### Crystals with the rock-salt structure: computed maximum atomic spin moments

We look at 13 crystals with the rock-salt structure in this table. The maximum atomic spin moments were calculated with HSE06, using VASP. The geometry of each crystal was relaxed earlier, using PBE. The mean atomic mass is listed for comparison. It is worked out from the formula alone.

| crystal | mean atomic mass (u) | max. spin moment of an atom (μB) |
|---|---|---|
| FeSe | 67 | 3.669 |
| HoSe | 122 | 3.936 |
| GdN | 86 | 6.876 |
| NdTe | 136 | 3.019 |
| NdSe | 112 | 2.966 |
| NdS | 88 | 2.938 |
| HoTe | 146 | 3.047 |
| CrN | 33 | 2.891 |
| EuS | 92 | 6.701 |
| HoS | 98 | 3.927 |
| MnSe | 67 | 4.541 |
| NdO | 80 | 3.106 |
| EuSe | 115 | 6.713 |

- GdN has the largest maximum atomic spin moment in the table, at 6.876 μB. CrN has the smallest maximum atomic spin moment, at 2.891 μB.
- Sort the crystals by the maximum atomic spin moment, and the mean atomic mass shows no clear pattern.
- The 4 crystals that contain neodymium have a mean maximum atomic spin moment of 3.007 μB. For the others the mean is 4.700 μB.
- Going down a group gives the series NdO 3.106 μB, NdS 2.938 μB, NdSe 2.966 μB, NdTe 3.019 μB. The maximum atomic spin moment changes direction along the way.